**Crystals that contain hydrogen: calculated band gaps**

The band gaps reported here for 8 crystals that contain hydrogen are calculated values. I obtained them with DD-RSH-CAM, as implemented in the unnamed plane-wave code, and list them in the table. The crystal structures were relaxed beforehand with HSE06+D3. I obtained the mean atomic mass from the chemical formula alone, not from the calculations.

| crystal | structure | mean atomic mass (u) | band gap (eV) |
|---|---|---|---|
| HgH6C2 | P2_1/c | 25.63 | 6.9 |
| CdH6C2 | P2_1/c | 15.83 | 6.3 |
| PH2C8SF3 | P-1 | 14.54 | 3.2 |
| PdH12C12N2Cl4 | P-1 | 13.95 | 4.0 |
| H2C8SNF3 | P-1 | 13.41 | 4.4 |
| ZnH6C2 | P2_1/c | 10.61 | 7.2 |
| H4C9N2O | C2/m | 9.76 | 3.9 |
| MgH6C2 | P2_1/c | 6.04 | 6.5 |

The calculated band gap is smallest for PH2C8SF3, with 3.2 eV, and largest for ZnH6C2, with 7.2 eV. Knowing the mean atomic mass of a crystal here gives no clear indication of its band gap. Of the crystals in the table, 3 contain nitrogen. Their band gap averages 4.1 eV, against 6.0 eV for all others.